Calculated values of density, mean nearest-neighbour distance and lattice parameter c are reported here for 6 crystals of space group Cc that contain nitrogen. They were obtained with UPET at the PET-OMat-S level.

<table>
<tr><th>crystal</th><th>density (g/cm³)</th><th>mean nearest-neighbour distance (Å)</th><th>c (Å)</th></tr>
<tr><td>Ga3Sb2N</td><td>5.8</td><td>2.2280</td><td>6.7375</td></tr>
<tr><td>Ga3As2N</td><td>5.5</td><td>2.1587</td><td>6.4456</td></tr>
<tr><td>Ga3P2N</td><td>4.6</td><td>2.1235</td><td>6.2925</td></tr>
<tr><td>SiGe5N8</td><td>4.8</td><td>1.8105</td><td>5.9417</td></tr>
<tr><td>Ti2N2O</td><td>4.4</td><td>1.8950</td><td>5.5564</td></tr>
<tr><td>SiGeN2O</td><td>3.7</td><td>1.7066</td><td>5.0295</td></tr>
</table>

The lattice parameter c ranges from 5.0295 Å for SiGeN2O to 6.7375 Å for Ga3Sb2N. There is a broad tendency for the lattice parameter c to increase with the mean nearest-neighbour distance: entries with a larger mean nearest-neighbour distance mostly show a larger lattice parameter c. Ti2N2O and SiGe5N8 depart from this trend: Ti2N2O has the larger mean nearest-neighbour distance (1.8950 Å against 1.8105 Å), yet its lattice parameter c is smaller (5.5564 Å against 5.9417 Å). Replacing one element by the one below it in the same group raises the lattice parameter c at every step: Ga3P2N 6.2925 Å, Ga3As2N 6.4456 Å, Ga3Sb2N 6.7375 Å. Of the crystals listed, 3 contain gallium. Their lattice parameter c averages 6.4919 Å, whereas the remaining crystals average 5.5092 Å.